**Computed change in volume per atom and distance to the site's neighbours for a set of point defects in crystals that contain arsenic**

I calculated the change in volume per atom and distance to the site's neighbours of 8 point defects in crystals that contain arsenic with PBEsol, using VASP, and the values are collected below.

```
crystal     crystal structure                      defect  change in volume (%)  mean distance to neighbours (Å)
AlGaSbAs                   Pm                      25% Sn                  3.71                            2.771
LaRhAs                 I4_1md                      25% Si                 -0.29                            2.321
FeAs2                    Pnnm  Si-doped, cell of 24 atoms                 -0.42                            2.369
AlInAsP                  Pmm2  Si-doped, cell of 32 atoms                 -0.07                            2.369
TaAs2                    C2/m                    8.33% Nb                  0.01                            2.840
Al4GaAs5                   Cm                    8.33% Cd                  1.11                            2.591
Ga4As3N                    Cm                    16.7% Ge                 -0.26                            2.462
TaNb5As3P3                 C2   S-doped, cell of 36 atoms                 -0.08                            2.537
```

Crystals with a larger change in volume per atom mostly have a larger distance to the site's neighbours as well. One exception is Si-doped AlInAsP: its change in volume per atom is larger than that of Ga4As3N with 16.7% Ge (-0.07 % against -0.26 %), yet its distance to the site's neighbours is smaller (2.369 Å against 2.462 Å).